**Point defects in crystals that contain zinc compared by substitution energy, distance to the site's neighbours and change in volume per atom**

We report substitution energy, distance to the site's neighbours and change in volume per atom of 8 point defects in crystals that contain zinc, all computed with WC using SIESTA 5.4.2.

| crystal | crystal structure | defect | substitution energy (eV) | mean distance to neighbours (Å) | change in volume (%) |
|---|---|---|---|---|---|
| ZnCdO2 | R3m | F-doped, cell of 28 atoms | -1.0 | 2.26 | 0.80 |
| Zn4Cd2SeS5 | P3m1 | Cu-doped, cell of 36 atoms | 0.9 | 2.35 | -2.03 |
| MgZnO2 | R-3m | Cl-doped, +2.4% biaxial strain in the (0001) plane, cell of 28 atoms | 4.8 | 2.42 | 3.75 |
| Li2ZnSnS4 | I-4 | Ga-doped, cell of 32 atoms | 0.6 | 2.30 | -1.71 |
| Zn4SeS3 | P3m1 | Cl-doped, cell of 32 atoms | 1.9 | 2.51 | 2.13 |
| ZnCd2HgSe3S | Pm | As-doped, cell of 32 atoms | 1.5 | 2.52 | -0.58 |
| Zn2CdS3 | P3m1 | Sb-doped, cell of 24 atoms | 2.8 | 2.70 | 1.37 |
| Mg3ZnS4 | Pm-3m | Ag-doped, cell of 32 atoms | 1.4 | 2.69 | 0.77 |

- Change in volume per atom and substitution energy tend to increase together across the table.
- F-doped ZnCdO2 and Cu-doped Zn4Cd2SeS5 run against this trend. The change in volume per atom of F-doped ZnCdO2 is larger (0.80 % against -2.03 %), but its substitution energy is lower (-1.0 eV against 0.9 eV).
- The change in volume per atom is largest for Cl-doped MgZnO2, at 3.75 %, and smallest for Cu-doped Zn4Cd2SeS5, at -2.03 %.

Defect energies are for neutral defects, with atoms exchanged with the pure elements.